# Calculated Grüneisen parameter, volume per atom, shear modulus and minimum optical phonon frequency for crystals of space group C2/m

The table below covers 11 crystals of space group C2/m. Its columns give the Grüneisen parameter, volume per atom, shear modulus and minimum optical phonon frequency. None of these values was measured. They come from PET-OMAD-S calculations in UPET.

| crystal | Grüneisen parameter at 300 K | volume per atom (Å³) | shear modulus (GPa) | min. optical phonon at Γ (cm⁻¹) |
|---|---|---|---|---|
| Sc2Si2O7 | 0.34 | 11.478 | 70 | 134 |
| Ga2O3 | 1.01 | 10.573 | 73 | 104 |
| TaP2 | 0.96 | 15.566 | 101 | 132 |
| SrCaCd4P4 | 1.44 | 22.414 | 34 | 55 |
| Lu2Si2O7 | −0.33 | 12.722 | 60 | 96 |
| WAs2 | 1.37 | 16.744 | 81 | 115 |
| TaAs2 | 1.24 | 17.710 | 84 | 122 |
| NbAs2 | 1.37 | 17.766 | 74 | 131 |
| TaSb2 | 1.40 | 22.145 | 72 | 100 |
| Y2Si2O7 | 0.27 | 12.955 | 59 | 111 |
| In2Si2O7 | 0.50 | 12.051 | 61 | 105 |

In most cases a larger Grüneisen parameter goes with a larger volume per atom. Compare Ga2O3 with Y2Si2O7. The Grüneisen parameter is 1.01 for Ga2O3 and 0.27 for Y2Si2O7. By the tendency, you would expect the opposite of what we find: the volume per atom of Ga2O3 is smaller, 10.573 Å³ against 12.955 Å³. The largest Grüneisen parameter belongs to SrCaCd4P4 (1.44). The smallest Grüneisen parameter belongs to Lu2Si2O7 (-0.33).